# Values of densities of states near the Fermi level in a set of crystals of two elements

For 11 crystals of two elements, the densities of states near the Fermi level were calculated with WC+SOC using FLEUR MaX-R8.1, and the results are collected below. All calculations used structures relaxed beforehand with PBEsol. The listed mean atomic mass derives from composition alone, not from the calculations.

| crystal | structure | mean atomic mass (u) | DOS within 0.2 eV of the Fermi level (states/eV per atom) |
|---|---|---|---|
| PtSi | P4/nmm | 111.6 | 0.135 |
| Mg2Pb | antifluorite | 85.3 | 0.148 |
| WC | WC type | 97.9 | 0.153 |
| TaSi2 | I4/mmm | 79.0 | 0.273 |
| InAg | WC type | 111.3 | 0.286 |
| In2Ag | I4/mcm | 112.5 | 0.389 |
| YPt | Pnma | 142.0 | 0.563 |
| LiPt5 | P6/mmm | 163.7 | 0.728 |
| YHg | CsCl type | 144.7 | 1.097 |
| LaHg | CsCl type | 169.8 | 1.352 |
| HfTa2 | cubic Laves | 180.1 | 1.944 |

Crystals with a higher density of states near the Fermi level tend to have a higher mean atomic mass as well. The trend does not hold for TaSi2 and PtSi, among others: TaSi2 has the higher density of states near the Fermi level of the two (0.273 states/eV per atom against 0.135 states/eV per atom) but a lower mean atomic mass (79.0 u against 111.6 u).